This table collects calculated minimum direct gaps for 12 crystals that contain strontium, obtained with r2SCAN in GPAW. The mean atomic mass is fixed by the formula of each crystal.

```
crystal	minimum direct gap (eV)	mean atomic mass (u)
SrCd2Sb2 (P-3m1)	0.4	111
Ba3SrNi4O8 (Imm2)	0.8	54
Ba3Sr5Ti8O24 (P4/mmm)	2.2	40
Sr2PbO4 (I4/mmm)	2.3	64
Sr2TiSnO6 (P4/mbm)	2.4	44
SrCaTi2O6 (Cmmm)	2.6	32
BaSrHfTiO6 (F-43m)	2.9	55
Sr3ZrSn2O9 (P4/mmm)	3.1	49
Sr2SnS4 (Ama2)	3.1	60
Sr2ZrO4 (I4/mmm)	3.9	47
Sr2ZrHfO6 (P2_1/c)	4.4	54
BaSr2Cl6 (P-6)	5.1	58
```

- The largest minimum direct gap in the table belongs to BaSr2Cl6, at 5.1 eV, and the smallest to SrCd2Sb2, at 0.4 eV.
- Sorting by the mean atomic mass gives no clear order in the minimum direct gap.
- The mean minimum direct gap is 3.8 eV for the 3 crystals that contain zirconium and 2.4 eV for the others.
- Ba3SrNi4O8 and BaSrHfTiO6 have nearly the same mean atomic mass (54 u and 55 u) but clearly different minimum direct gaps (0.8 eV and 2.9 eV).